## Point defects in crystals that contain oxygen: defect formation energy and maximum shift of a host atom

We start with a table of 7 point defects in crystals that contain oxygen. Its columns show the defect formation energy and maximum shift of a host atom, each calculated with MACE 0.3.16 at the MACE-MPA-0 level.

```
crystal    crystal structure                                     defect  defect formation energy (eV)  max. shift of a host atom (Å)
ZrHf3O8                 Pmm2  O vacancy (site 4 of 6), cell of 23 atoms                           5.6                            0.1
CaPtO3                  Cmcm               Pt vacancy, cell of 29 atoms                           3.2                            0.5
Hf2GeSnO8               Cmm2  O vacancy (site 3 of 4), cell of 23 atoms                           4.2                            0.3
PdO                 P4_2/mmc          Pd interstitial, cell of 33 atoms                           2.1                            1.2
BiSbO4                  Cmmm               Bi vacancy, cell of 23 atoms                           5.4                            0.2
ScInO3                   R3c                O vacancy, cell of 39 atoms                           4.9                            0.5
ZrHfSi2O8                I-4  O vacancy (site 1 of 2), cell of 23 atoms                           5.8                            0.1
```

Of the crystals in the table, the O vacancy in ZrHfSi2O8 has the highest defect formation energy, at 5.8 eV, and the Pd interstitial in PdO has the lowest, at 2.1 eV. Broadly speaking, where the defect formation energy is higher, the maximum shift of a host atom is smaller. Compare the O vacancy in ScInO3 with the O vacancy in Hf2GeSnO8. Although the O vacancy in ScInO3 has the higher defect formation energy of the two (4.9 eV and 4.2 eV), its maximum shift of a host atom of 0.5 Å is larger than the 0.3 Å of the O vacancy in Hf2GeSnO8. If we pick out the 3 crystals that contain hafnium, their average defect formation energy is 5.2 eV. For the others, it is 3.9 eV. Here the defects carry no charge, and atoms are taken from or given to the pure elements.